Results for point defects in crystals that contain tellurium: distance to the site's neighbours and change in volume per atom

For 12 point defects in crystals that contain tellurium, the distance to the site's neighbours and change in volume per atom were calculated with r2SCAN+rVV10 using the unnamed plane-wave code, and the results are given below.

| crystal | crystal structure | defect | mean distance to neighbours (Å) | change in volume (%) |
|---|---|---|---|---|
| Mo4Te5S3 | Cm | 8.33% As | 2.550 | −0.48 |
| CdHg3Te4 | P-43m | 12.5% As | 2.569 | −3.42 |
| VReMo2Te8 | Pmm2 | 6.25% Br | 2.624 | 0.27 |
| CdTe | wurtzite | 5.56% Ge | 2.625 | −1.27 |
| WTe2 | P6_3/mmc | Cr-doped, cell of 24 atoms | 2.649 | −0.60 |
| Sb2Te3 | R-3m | 25% Cu | 2.798 | −10.28 |
| Mo2TeSeS2 | P3m1 | Bi-doped, cell of 36 atoms | 2.851 | 1.05 |
| Mg2ZnCd2HgTe6 | C2 | 16.7% In | 2.871 | 0.97 |
| SiTe2 | CdI2 type | Cd-doped, cell of 27 atoms | 2.892 | 1.50 |
| PtTe2 | CdI2 type | Sb-doped, cell of 27 atoms | 2.914 | 2.94 |
| Mo3Te4 | R-3 | Bi-doped, cell of 28 atoms | 3.118 | 3.25 |
| Sb4Te3Se3 | C2/m | 8.33% Cl | 3.151 | 1.18 |

In this table, change in volume per atom and distance to the site's neighbours tend to rise together. Compare Mo4Te5S3 with 8.33% As and Sb2Te3 with 25% Cu: the change in volume per atom is −0.48 % for Mo4Te5S3 with 8.33% As and −10.28 % for Sb2Te3 with 25% Cu, yet the distance to the site's neighbours of Mo4Te5S3 with 8.33% As, 2.550 Å, is smaller than that of Sb2Te3 with 25% Cu, 2.798 Å.

The tendency also fails for VReMo2Te8 with 6.25% Br relative to Cr-doped WTe2: despite a larger change in volume per atom (0.27 % against −0.60 %), VReMo2Te8 with 6.25% Br shows a smaller distance to the site's neighbours, namely 2.624 Å against 2.649 Å. The distance to the site's neighbours ranges from 2.550 Å for Mo4Te5S3 with 8.33% As to 3.151 Å for Sb4Te3Se3 with 8.33% Cl.